Below, the table shows the minimum direct gaps of 16 crystals that contain indium, as we calculate them with vdW-DF-cx in SIESTA. Before these calculations, we relax the crystal structures with r2SCAN. Unlike the other columns, the mean atomic mass is not a calculated result but follows from the formula.

```
crystal	structure	mean atomic mass (u)	minimum direct gap (eV)
InAu2BiO4	P-3m1	98	1.2
AlIn2As2P	Cm	73	0.7
InP	wurtzite	73	0.6
InCu7O4	C2/m	52	0.6
Y6ScInN8	P2/m	50	0.4
YAl2In2N5	I-4m2	44	1.1
Al2GaIn2N5	I-4m2	42	1.1
Sc2Ga2InN5	Immm	41	1.5
YSc4InN6	Amm2	39	1.0
Al2GaInO6	R3	33	3.4
InGe3H3O6	R3m	33	2.5
Sc2Al2InN5	Immm	33	1.6
Sc2AlInO6	P-6m2	33	2.7
Al3InN4	Cm	31	2.4
Al5InN6	Cm	28	2.8
ScInC3N6	Cm	25	1.8
```

As a rule, the table shows a smaller minimum direct gap for crystals whose mean atomic mass is higher. The trend breaks for Al2GaInO6 and ScInC3N6. Although the mean atomic mass of Al2GaInO6 is higher (33 u, compared with 25 u for ScInC3N6), the minimum direct gap of Al2GaInO6 is larger (3.4 eV, compared with 1.8 eV).